Calculated maximum atomic spin moment, formation energy, degree of spin polarisation near the Fermi level and density of states near the Fermi level for crystals of space group P4/mmm that contain aluminium

The table lists maximum atomic spin moment, formation energy, degree of spin polarisation near the Fermi level and density of states near the Fermi level for 7 crystals of space group P4/mmm that contain aluminium, calculated with PBEsol in GPAW 26.7.0.

| crystal | max. spin moment of an atom (μB) | formation energy (eV/atom) | degree of spin polarisation (%) | DOS within 0.2 eV of the Fermi level (states/eV per atom) |
|---|---|---|---|---|
| AlFe2Ir | 1.948 | −0.1606 | 8.8 | 1.088 |
| MnAl2 | 1.323 | −0.1749 | 1.0 | 0.570 |
| ZrVAl6 | 1.252 | −0.3100 | 31.8 | 0.632 |
| Mn2AlCo4Ge | 2.720 | −0.3104 | 94.5 | 0.402 |
| MnAl2Ni3 | 3.311 | −0.4286 | 20.1 | 0.552 |
| Al3Co2Ir | 0.144 | −0.7035 | 19.9 | 0.398 |
| La2VAlO6 | 1.420 | −3.1475 | 73.3 | 0.219 |

In most cases a higher density of states near the Fermi level comes with a higher formation energy. The comparison between ZrVAl6 and MnAl2 breaks the pattern. The density of states near the Fermi level is 0.632 states/eV per atom for ZrVAl6 and 0.570 states/eV per atom for MnAl2, but the formation energy of ZrVAl6, −0.3100 eV/atom, is lower than the −0.1749 eV/atom found for MnAl2. The formation energy spans −3.1475 eV/atom (La2VAlO6) to −0.1606 eV/atom (AlFe2Ir).